### On the mean nearest-neighbour distance and work function of single layers

Calculations with rev-vdW-DF2 in CP2K provide the mean nearest-neighbour distance and work function of 19 single layers, which are set out in the table below.

| crystal | mean nearest-neighbour distance (Å) | work function (eV) |
|---|---|---|
| Hf3TiTe8 | 2.853 | 5.006 |
| ReWSe4 | 2.533 | 4.359 |
| TaNbSe2S2 | 2.512 | 5.937 |
| Nb2WMoSe8 | 2.570 | 5.581 |
| TaMoTe4 | 2.802 | 4.959 |
| ReWTe3S | 2.559 | 4.533 |
| Ta2BiSbSe8 | 2.647 | 5.678 |
| CdC12 | 1.609 | 4.520 |
| WAsBr | 2.621 | 4.505 |
| TaWTe3S | 2.608 | 4.994 |
| NbWSe4 | 2.567 | 5.522 |
| TaWS4 | 2.430 | 5.920 |
| ReMo3S8 | 2.407 | 4.569 |
| SnTe2 | 3.003 | 5.114 |
| NbMoSe4 | 2.576 | 5.663 |
| TaBiSe4 | 2.648 | 5.660 |
| NbO2 | 2.086 | 7.688 |
| Nb2PdS6 | 2.416 | 5.821 |
| ZrMoSe4 | 2.607 | 5.821 |

The work function offers little guidance as to the mean nearest-neighbour distance here, since the two show no clear connection across the table.